Results for crystals that contain oxygen: formation energy and band gap

Using GPAW with PBE, we computed the formation energy and band gap of 12 crystals that contain oxygen. The table gives the values. The mean atomic mass in the table was taken from the formula, not calculated.

```
crystal	structure	formation energy (eV/atom)	band gap (eV)	mean atomic mass (u)
Ba2PdO3	Immm	-1.92	0.000	71.5
In6IrGe2O8	Fm-3m	-1.23	0.000	67.9
Hf3GeO8	C2/m	-2.93	2.258	61.3
HfIn2SiO7	Cm	-2.32	2.654	49.8
VWO4	P2_1/c	-2.11	0.000	49.8
ZnSnO3	R3c	-1.51	1.082	46.4
ZrTiO4	C2/m	-3.20	2.689	33.8
Sr2TiSi2O8	P4bm	-2.94	4.005	31.3
ZrSiO4	C222_1	-2.94	4.746	30.6
Ti3NbO8	C2/m	-2.90	0.000	30.4
VO2	P4_2/mnm	-2.29	0.000	27.6
KScTi2O6	Amm2	-2.87	2.534	27.6
```

- The formation energy and the band gap mostly moved in opposite directions: where the formation energy was higher, the band gap was usually smaller.
- ZnSnO3 and Ti3NbO8 went against the tendency. The formation energy was higher for ZnSnO3 (-1.51 eV/atom) than for Ti3NbO8 (-2.90 eV/atom), while the band gap of ZnSnO3 (1.082 eV) was larger than that of Ti3NbO8 (0.000 eV).
- We saw the same kind of deviation for HfIn2SiO7 and Hf3GeO8. Here HfIn2SiO7 showed the higher formation energy (-2.32 eV/atom, compared with -2.93 eV/atom for Hf3GeO8), but the band gap computed for HfIn2SiO7, 2.654 eV, was larger than the 2.258 eV computed for Hf3GeO8.
- The formation energy hardly separated Hf3GeO8 (-2.93 eV/atom) from Ti3NbO8 (-2.90 eV/atom). The band gap did: 2.258 eV for Hf3GeO8, 0.000 eV for Ti3NbO8.

As a rule, PBE band gaps are smaller than measured ones.